Elemental crystals: density, mean nearest-neighbour distance and density of states near the Fermi level

This table collects calculated values for 8 elemental crystals. The properties shown are density, mean nearest-neighbour distance and density of states near the Fermi level, and every value comes from TPSS calculations in VASP.

```
crystal,structure,density (g/cm³),mean nearest-neighbour distance (Å),DOS within 0.2 eV of the Fermi level (states/eV per atom)
Ge,diamond,5.075,2.490,0.02
Sn,diamond,5.451,2.864,0.06
Sn,P6_3/mmc,5.460,2.858,0.04
Ge,Ia-3,5.566,2.479,0.20
Cu,P6_3/mmc,9.232,2.523,0.30
Ag,fcc,10.472,2.892,0.27
Pd,P6_3/mmc,11.850,2.753,2.17
Au,fcc,18.734,2.912,0.28
```

Of all the crystals in the table, Au has the highest density, at 18.734 g/cm³, and Ge (diamond) has the lowest density, at 5.075 g/cm³. In this table, a higher density of states near the Fermi level mostly comes with a higher density. We should read this as a tendency, since not every pair of crystals follows it. Sn (diamond) does not follow this pattern. Its density of states near the Fermi level of 0.06 states/eV per atom is higher than the 0.04 states/eV per atom of Sn (P6_3/mmc), yet its density, 5.451 g/cm³, is lower than that of Sn (P6_3/mmc) (5.460 g/cm³).